### Computed outward shift of the neighbours, maximum shift of a host atom and maximum atomic spin moment across point defects in crystals that contain nitrogen

For 12 point defects in crystals that contain nitrogen, the table gives the outward shift of the neighbours, maximum shift of a host atom and maximum atomic spin moment. These are calculated values, obtained with PBEsol in the unnamed plane-wave code.

| crystal | crystal structure | defect | mean outward shift of neighbours (Å) | max. shift of a host atom (Å) | max. spin moment of an atom (μB) |
|---|---|---|---|---|---|
| GaAlN2 | R3m | N vacancy (next to 3 Al and 1 Ga), cell of 27 atoms | −0.017 | 0.06 | 0.1 |
| SiGe3Sn2N8 | R3m | Sn vacancy (4-fold site), cell of 27 atoms | 0.040 | 0.09 | 0.7 |
| Li2PNO2 | Cmc2_1 | N vacancy, cell of 47 atoms | −0.024 | 0.11 | 0.1 |
| Al2GaN3 | Cmc2_1 | N vacancy (site 3 of 3), cell of 47 atoms | −0.019 | 0.11 | 0.0 |
| Zr3Hf2VN6 | C2 | Zr vacancy (site 1 of 3), cell of 35 atoms | 0.051 | 0.14 | 1.1 |
| TiSiN2O | Cc | N vacancy (next to 2 Si and 1 Ti), cell of 29 atoms | −0.115 | 0.19 | 0.2 |
| Ge2SiN4 | Pm | Si vacancy (site 2 of 2), cell of 41 atoms | 0.098 | 0.21 | 0.7 |
| Al4GaInN6 | Cm | Al vacancy (site 1 of 4), cell of 23 atoms | 0.160 | 0.21 | 0.5 |
| Ga3AlN4 | Cm | Ga vacancy (site 2 of 3), cell of 31 atoms | 0.186 | 0.22 | 0.5 |
| SiGe4SnN8 | I-4 | Ge vacancy, cell of 27 atoms | 0.055 | 0.30 | 0.6 |
| ScInN2 | Pmn2_1 | Sc vacancy, cell of 31 atoms | 0.288 | 0.31 | 0.6 |
| Sn3N4 | P31c | Sn vacancy (site 2 of 2), cell of 27 atoms | 0.189 | 0.60 | 0.9 |

Looking down the table, you will see that a larger outward shift of the neighbours mostly comes with a larger maximum shift of a host atom, although not in every case. Compare the N vacancy in TiSiN2O with the Sn vacancy in SiGe3Sn2N8. The maximum shift of a host atom is 0.19 Å for the N vacancy in TiSiN2O and 0.09 Å for the Sn vacancy in SiGe3Sn2N8, so the N vacancy in TiSiN2O has the larger maximum shift of a host atom. Even so, its outward shift of the neighbours is smaller: −0.115 Å against 0.040 Å. At 0.288 Å, the Sc vacancy in ScInN2 tops the table in outward shift of the neighbours, while the N vacancy in TiSiN2O sits at the bottom with −0.115 Å.